Calculated elastic constant C44, transverse speed of sound, formation energy and shear modulus for crystals of two elements

We calculated the elastic constant C44, transverse speed of sound, formation energy and shear modulus of 21 crystals of two elements with SevenNet-l3i5, using SevenNet 0.13.0. The results are shown in the table below.

| crystal | C44 (GPa) | transverse speed of sound (km/s) | formation energy (eV/atom) | shear modulus (GPa) |
|---|---|---|---|---|
| TaC (rock salt) | 113 | 3.32 | -0.6250 | 156.71 |
| CoNi4 (I4/m) | 139 | 3.28 | 0.0024 | 96.88 |
| Mn3Sb (Cu3Au type) | 102 | 3.22 | 0.0336 | 89.26 |
| InP (zinc blende) | 42 | 2.87 | -0.2179 | 37.64 |
| PbS (rock salt) | 16 | 1.85 | -0.5448 | 25.00 |
| Fe4N (Pm-3m) | 44 | 2.65 | -0.0594 | 54.90 |
| ScRu (CsCl type) | 31 | 2.39 | -0.5343 | 41.64 |
| SnO2 (Fd-3m) | 63 | 2.96 | -1.4467 | 47.53 |
| Co4N (Pm-3m) | 45 | 2.41 | 0.0257 | 46.46 |
| Sc3Tl (Cu3Au type) | 30 | 1.79 | -0.2203 | 19.54 |
| GaN (zinc blende) | 133 | 3.89 | -0.5065 | 89.34 |
| CuO (rock salt) | 66 | 2.28 | -0.4200 | 36.07 |
| NbZn3 (Cu3Au type) | 58 | 2.32 | -0.1742 | 42.03 |
| Ag8Sn (I4/mmm) | 17 | 1.21 | -0.0054 | 14.19 |
| CuRh (WC type) | 46 | 2.42 | 0.0579 | 61.00 |
| Cr3Si (Fm-3m) | 87 | 2.90 | -0.2743 | 55.14 |
| ZnTe (P6_422) | 20 | 1.81 | -0.3319 | 19.59 |
| Co2Cu (I4/mmm) | 114 | 2.77 | 0.0379 | 67.62 |
| TiPd3 (Cu3Au type) | 69 | 2.42 | -0.6421 | 58.69 |
| Zr3P4 (I-43d) | 45 | 2.84 | -1.0582 | 43.08 |
| PbTe (rock salt) | 12 | 1.65 | -0.4192 | 21.39 |

Of all the crystals in the table, TaC has the highest shear modulus, at 156.71 GPa, and Ag8Sn has the lowest shear modulus, at 14.19 GPa. The shear modulus and the elastic constant C44 tend to go together here. In most cases, a crystal whose shear modulus is higher also has an elastic constant C44 that is higher, although there can be exceptions. We can see an exception when we compare Fe4N with CuO. Fe4N has the higher shear modulus (54.90 GPa against 36.07 GPa), and yet its elastic constant C44 of 44 GPa is lower than the 66 GPa of CuO.